Here are 9 films with (110) faces that contain iridium with their surface energy and mean nearest-neighbour distance. None of these numbers were measured. They come from PET-OMat-S calculations run in UPET.

| crystal | crystal structure | film | surface energy (J/m²) | mean nearest-neighbour distance (Å) |
|---|---|---|---|---|
| CaHfZnIr(110) | F-43m | 9.4 Å | 0.548 | 2.72 |
| GaIr(110) | CsCl type | 8.7 Å | 1.112 | 2.59 |
| AlGaIrRu(110) | P4mm | 4.2 Å | 1.925 | 2.57 |
| CoNiCuIr(110) | Pmm2 | 4.2 Å | 1.916 | 2.50 |
| HfIrSi2(110) | Pmn2_1 | 9.9 Å | 1.349 | 2.49 |
| CrCoIrPb(110) | F-43m | 4.5 Å | 0.765 | 2.47 |
| IrSbS(110) | Pmn2_1 | 12.1 Å | 0.911 | 2.44 |
| CdCoIrSi(110) | P4mm | 4.0 Å | 1.452 | 2.43 |
| IrGeP(110) | Pmn2_1 | 10.1 Å | 1.084 | 2.34 |

At the top for mean nearest-neighbour distance stands CaHfZnIr(110), with 2.72 Å. At the bottom stands IrGeP(110), with 2.34 Å. In this set, the surface energy does not track the mean nearest-neighbour distance. The two seem unrelated. Similar mean nearest-neighbour distance does not mean similar surface energy. CoNiCuIr(110) and HfIrSi2(110) show this, with a mean nearest-neighbour distance of 2.50 Å and 2.49 Å but a surface energy of 1.916 J/m² and 1.349 J/m².